The formation energy, Fermi velocity and density of 7 crystals of two elements are given below. These values come from calculations with PBE in VASP 6.6.1.

| crystal | formation energy (eV/atom) | mean Fermi velocity (×10⁵ m/s) | density (g/cm³) |
|---|---|---|---|
| SiC (WC type) | 1.03 | 10.7 | 3.65 |
| TaB2 (P6/mmm) | −0.64 | 8.6 | 12.14 |
| AgSn3 (Cu3Au type) | 0.09 | 8.3 | 7.57 |
| AlW (P4/mmm) | 0.09 | 7.4 | 11.27 |
| Mg2Co (CdI2 type) | 0.23 | 4.1 | 3.47 |
| W2N (R-3m) | −0.08 | 3.9 | 17.21 |
| LaSm (R-3m) | 0.02 | 1.1 | 6.48 |

- The formation energy ranges from −0.64 eV/atom for TaB2 to 1.03 eV/atom for SiC. So SiC has the highest value, and TaB2 has the lowest.
- A tendency appears when we sort by the density. As the density becomes higher, the formation energy mostly becomes lower.
- An example against the trend is AlW compared with LaSm. With 11.27 g/cm³ against 6.48 g/cm³, AlW has the higher density. Its formation energy, however, is higher: 0.09 eV/atom against 0.02 eV/atom.